# Calculated formation energy and lattice parameter a of crystals of space group P-62m

For 10 crystals of space group P-62m, the table gives the formation energy and lattice parameter a as we calculate them with rev-vdW-DF2, using VASP. The mean atomic mass does not come from the calculations: it follows from the formula.

```
crystal	mean atomic mass (u)	formation energy (eV/atom)	a (Å)
NbW2Mo3Se6S6	79	-0.8676	5.65
Al5BN6	19	-1.0298	5.27
GaPN2	32	0.1570	5.53
InBN2	38	-0.1440	5.27
InB5N6	21	-0.7748	4.66
Ga5BN6	37	-0.3017	5.38
GaBN2	27	-0.6119	4.95
Mo6As5P	82	-0.2932	5.76
AlBN2	16	-1.0274	4.89
B6SbN5	21	-0.3738	4.74
```

Crystals with a higher mean atomic mass mostly have a larger lattice parameter a as well. The tendency does not hold for InBN2 and GaPN2. Although InBN2 has the higher mean atomic mass of the two, 38 u against 32 u, its lattice parameter a of 5.27 Å is smaller than the 5.53 Å of GaPN2. We split the table into the 7 crystals that contain boron and the others. The mean lattice parameter a is 5.02 Å for the first group and 5.65 Å for the second.